### Crystals that contain yttrium: formation energy, volume per atom and Young's modulus

Below you find the formation energy, volume per atom and Young's modulus of 11 crystals that contain yttrium. None of these values were measured. They were calculated with SevenNet-0 in SevenNet 0.13.0.

```
crystal,structure,formation energy (eV/atom),volume per atom (Å³),Young's modulus (GPa)
YTaSiGeO8,I-4,-2.67,10.63,157
Y2Sc2AlInN6,C2,-1.32,12.45,209
YSc2N3,P-3m1,-1.85,12.63,261
Y4TaNb2SbO16,C2,-2.99,12.72,152
YScN2,P4/nmm,-1.80,13.27,255
Y2Al2GaInN6,P1,-1.02,13.87,147
Y3NbO7,Cmmm,-3.27,13.91,190
YInN2,I4/mmm,-0.76,14.02,199
La5YO9,R3,-3.47,16.16,77
YPt6B2,P6/mmm,-0.65,16.86,71
Y2Zr3Al3,Amm2,-0.19,22.56,38
```

The Young's modulus and the volume per atom tend to move in opposite directions. Where the Young's modulus is higher, the volume per atom is usually smaller. A few crystals may not follow this. Not every crystal follows this trend. Compare YScN2 with YTaSiGeO8. YScN2 has the higher Young's modulus of the two, 255 GPa against 157 GPa. Yet its volume per atom is larger, 13.27 Å³ against 10.63 Å³. Likewise, YInN2 and Y4TaNb2SbO16 do not fit the tendency. The Young's modulus of YInN2, 199 GPa, is higher than the 152 GPa of Y4TaNb2SbO16. Even so, YInN2 has the larger volume per atom. Its value is 14.02 Å³, while Y4TaNb2SbO16 has 12.72 Å³. The Young's modulus is highest for YSc2N3. Its value is 261 GPa. The Young's modulus is lowest for Y2Zr3Al3. Its value is 38 GPa. The table contains 3 crystals that contain scandium. For these, the mean Young's modulus comes to 242 GPa. For all others it comes to 129 GPa. A calculation does not prove that a crystal can be made. Some of these crystals exist only on paper.